Each row is one of 9 films with (0001) faces, and the columns give its net spin moment per atom and density of states near the Fermi level as calculated with PBE using SIESTA 5.4.2. The crystal structures were relaxed beforehand with another method, PBEsol.

```
crystal          crystal structure                     film  net moment per atom (μB)  DOS within 0.2 eV of the Fermi level (states/eV per atom)
Ta5Al6Co9(0001)                  –  10 Å, Al at the surface                       0.1                                                       0.70
Co(0001)                  P6_3/mmc                    4.0 Å                       1.7                                                       0.77
Fe3Sn(0001)               P6_3/mmc                    8.5 Å                       1.7                                                       0.79
TaCo3(0001)                      –  10 Å, Co at the surface                       0.5                                                       0.85
Co3W(0001)                P6_3/mmc                    8.1 Å                       0.3                                                       0.95
MnFe2(0001)                  P-3m1                    4.8 Å                       1.5                                                       0.98
FePdRu6(0001)                    –   8 Å, Pd at the surface                       0.1                                                       1.08
Fe2O3(0001)                   R-3c                    4.4 Å                       1.1                                                       1.12
Co2Ru(0001)                      –  12 Å, Ru at the surface                       0.9                                                       1.13
```

Sorting by density of states near the Fermi level does not sort the crystals by net spin moment per atom in any clear way, so the two seem unrelated in this table. The highest density of states near the Fermi level in the table belongs to Co2Ru(0001) (1.13 states/eV per atom), the lowest to Ta5Al6Co9(0001) (0.70 states/eV per atom).